The electron affinity and minimum direct gap of films with (100) faces that contain oxygen

This table lists the electron affinity and minimum direct gap of 10 films with (100) faces that contain oxygen. All values were calculated with revPBE in SIESTA. The crystal structures were relaxed beforehand, with PBE.

| crystal | crystal structure | film | electron affinity (eV) | minimum direct gap (eV) |
|---|---|---|---|---|
| SiGeO4(100) | Cmmm | 12.3 Å | 5.35 | 2.5 |
| SrZrTiPbO6(100) | I-4 | 8.6 Å | 2.96 | 2.5 |
| TaVO5(100) | Pmn2_1 | 3.8 Å | 4.38 | 2.2 |
| ZrO2(100) | Pca2_1 | 8.0 Å | 3.02 | 3.7 |
| SiGeN2O(100) | P2_1 | 4.8 Å | 4.02 | 2.8 |
| AlGaO3(100) | C2/m | 10.4 Å | 4.22 | 2.6 |
| NbAlO4(100) | C2/m | 17.5 Å | 4.28 | 3.2 |
| ZrHfO4(100) | I-4m2 | 4.0 Å | 2.61 | 4.7 |
| ZnSiO3(100) | C2/m | 14.9 Å | 4.58 | 1.6 |
| HfO2(100) | P4_2/nmc | 7.2 Å | 1.82 | 3.9 |

In this set, ZrHfO4(100) has the largest minimum direct gap: 4.7 eV. ZnSiO3(100) lies at the other end, with 1.6 eV. A rough rule holds in this set. A larger minimum direct gap tends to come with a smaller electron affinity. Treat it as a tendency only.

The trend does not hold for every pair. Compare NbAlO4(100) with SrZrTiPbO6(100). The minimum direct gap of NbAlO4(100) is 3.2 eV, that of SrZrTiPbO6(100) is 2.5 eV. But the electron affinity of NbAlO4(100) is larger, at 4.28 eV against 2.96 eV. Compare two groups. Group one: the 3 crystals that contain silicon, with a mean minimum direct gap of 2.3 eV. Group two: the rest, with 3.3 eV.